What follows is a table of band gap and lattice parameter a for 6 crystals with the half-Heusler structure that contain arsenic, computed with PBE in GPAW 26.7.0.

| crystal | band gap (eV) | a (Å) |
|---|---|---|
| VNiAs | 0.0 | 5.6256 |
| SnAsF | 0.0 | 6.2208 |
| InIrAs | 0.0 | 6.2320 |
| LiZnAs | 0.5 | 5.9749 |
| ZrCoAs | 1.2 | 5.8367 |
| LiMgAs | 1.4 | 6.2090 |

Similar lattice parameter a doesn't guarantee similar band gap. For InIrAs and LiMgAs, the lattice parameter a is 6.2320 Å and 6.2090 Å, while the band gap is 0.0 eV and 1.4 eV. Lattice parameter a and band gap show no clear relation here.